The table lists shear modulus, elastic constant C12 and density for 12 crystals of three elements. All values were calculated at the SevenNet-l3i5 level with SevenNet.

```
crystal    structure  shear modulus (GPa)  C12 (GPa)  density (g/cm³)
Al3As2P         P3m1                 34.3         52            3.223
LiBiO3           R-3                 16.6         73            6.708
Al5Cu3Ru2     P4/mmm                 42.0        137            6.547
TiIn3N4        Pm-3m                 76.4        137            7.695
Al2NiRu       P4/mmm                 41.3        141            6.791
Al2Co3Ni3      P-6m2                 53.2        176            7.436
TiNbO4       P-42_1m                 78.4        180            4.909
CrMoN2         P-3m1                117.2        197            7.710
MoSiGe          I4mm                 84.8        211            7.448
Ta2WN3           R32                145.8        232           15.501
Zr2MoN3        P-3m1                 69.3        235            7.638
W2MoN3         P-6m2                 98.7        300           13.460
```

Among the crystals listed, shear modulus is highest for Ta2WN3 and lowest for LiBiO3, with 145.8 GPa and 16.6 GPa respectively. In most cases, the higher the shear modulus, the higher the elastic constant C12. CrMoN2 and Zr2MoN3 do not follow this tendency. The shear modulus of CrMoN2 is higher (117.2 GPa vs. 69.3 GPa), yet its elastic constant C12 is lower than that of Zr2MoN3 (197 GPa vs. 235 GPa).